**Table of calculated density and volume per atom for crystals that contain barium**

For 13 crystals that contain barium, the density and volume per atom were calculated with PBE+rVV10L. The calculations were performed with VASP 6.6.1, and the results are collected in the table.

| crystal | density (g/cm³) | volume per atom (Å³) |
|---|---|---|
| BaSrZr2S6 (P-6m2) | 4.028 | 24.72 |
| BaSrZr2Se6 (P-6m2) | 5.269 | 27.77 |
| BaSrZr2Te6 (P-6m2) | 5.790 | 33.64 |
| BaAgAs (P6_3/mmc) | 6.407 | 27.66 |
| Ba2TiRuO6 (Fm-3m) | 6.704 | 12.87 |
| BaSnO3 (cubic perovskite) | 6.960 | 14.51 |
| BaSnO3 (Imma) | 7.009 | 14.41 |
| Ba2Ag2BiAs (P-6m2) | 7.030 | 30.48 |
| Ba2TiTaO6 (P4/mmm) | 7.347 | 13.55 |
| Ba2ZrTaO6 (P4/mmm) | 7.418 | 14.39 |
| Ba2TaGaO6 (P4/mmm) | 7.583 | 13.61 |
| BaAgBi (P6_3/mmc) | 7.588 | 33.13 |
| Ba3Hf2SnO9 (P4/mmm) | 7.807 | 14.63 |

Within this set, the volumes per atom and densities show no evident correlation. Densities follow from the mean atomic mass and the volume per atom: the mass in u is divided by the volume in Å³, and the result is multiplied by 1.6605 to convert it to g/cm³. The volume per atom of BaSrZr2Te6 is 33.64 Å³, close to the 33.13 Å³ of BaAgBi, whereas the density is 5.790 g/cm³ for BaSrZr2Te6 and 7.588 g/cm³ for BaAgBi. Along the series BaSrZr2S6 24.72 Å³, BaSrZr2Se6 27.77 Å³, BaSrZr2Te6 33.64 Å³, in which one element is replaced by the one below it in the same group, the volume per atom increases at each step. The mean volume per atom amounts to 14.00 Å³ for the 7 crystals that contain oxygen and to 29.57 Å³ for all other crystals in the table. No conclusion about the synthesis of all of these crystals can be drawn from calculations of this type, and some of them have been described only on paper.